### Computed longitudinal speed of sound and Young's modulus for a set of crystals that contain niobium

This table lists 14 crystals that contain niobium together with their longitudinal speed of sound and Young's modulus, each computed with SevenNet-l3i5 as implemented in SevenNet 0.13.0.

| crystal | structure | longitudinal speed of sound (km/s) | Young's modulus (GPa) |
|---|---|---|---|
| Ta2Nb4Se15 | Cm | 3.350 | 45.3 |
| GdNbSe4 | C2/c | 3.647 | 49.3 |
| Ba3Nb2PbO9 | P-3m1 | 4.835 | 99.2 |
| Nb3Ga2W3 | R32 | 4.869 | 178.4 |
| LaLuNb2O8 | C2 | 5.214 | 115.0 |
| Ta2NbC3 | P3 | 5.591 | 209.9 |
| ZrTa2NbN4 | Cmmm | 5.923 | 179.9 |
| Nb2C | CdI2 type | 6.338 | 205.6 |
| NbW4MoC6 | Cm | 6.640 | 437.9 |
| ZrNb3O8 | Cmmm | 7.049 | 147.8 |
| ZrNbO4 | Pmn2_1 | 7.290 | 173.5 |
| Zr2NbCN2 | Imm2 | 7.460 | 313.3 |
| NbCrCN | P4/mmm | 7.755 | 308.8 |
| K2NbSbO6 | Fm-3m | 7.943 | 265.2 |

A higher longitudinal speed of sound is, for the most part, accompanied by a higher Young's modulus. ZrNb3O8 and Ta2NbC3 run counter to this tendency. The longitudinal speed of sound of ZrNb3O8 (7.049 km/s) exceeds that of Ta2NbC3 (5.591 km/s), whereas the Young's modulus of ZrNb3O8 (147.8 GPa) is lower than that of Ta2NbC3 (209.9 GPa). Likewise, ZrNbO4 exceeds Nb2C in longitudinal speed of sound, with a higher value of 7.290 km/s against 6.338 km/s, whilst its Young's modulus of 173.5 GPa is lower than the 205.6 GPa obtained for Nb2C. Averaged over the 3 crystals that contain nitrogen, the longitudinal speed of sound is 7.046 km/s. For the other crystals the mean is 5.706 km/s.